Table of mean nearest-neighbour distance, formation energy and lattice parameter c for crystals of space group P-42_1m that contain tin

Calculated values of the mean nearest-neighbour distance, formation energy and lattice parameter c for 7 crystals of space group P-42_1m that contain tin are collected in the table. The calculations used r2SCAN in VASP 6.6.1.

```
crystal     mean nearest-neighbour distance (Å)  formation energy (eV/atom)  c (Å)
Sr2MgSn2O7                               2.0442                     −2.3813  5.620
SnSiO4                                   1.8311                     −2.2906  5.923
GeSnO4                                   1.9232                     −1.8423  6.100
HfSnO4                                   2.0654                     −2.8692  6.427
HfSnS4                                   2.5110                     −0.9950  7.638
KLaZrSnO6                                2.1766                     −2.9615  8.298
NaSn5                                    2.9090                     −0.0728  8.895
```

- Looking at the lattice parameter c column, the largest value belongs to NaSn5 (8.895 Å) and the smallest to Sr2MgSn2O7 (5.620 Å).
- On the whole, the mean nearest-neighbour distance is larger where the lattice parameter c is larger.
- Compare SnSiO4 with Sr2MgSn2O7. The lattice parameter c of SnSiO4 is larger (5.923 Å against 5.620 Å), while its mean nearest-neighbour distance is smaller (1.8311 Å against 2.0442 Å).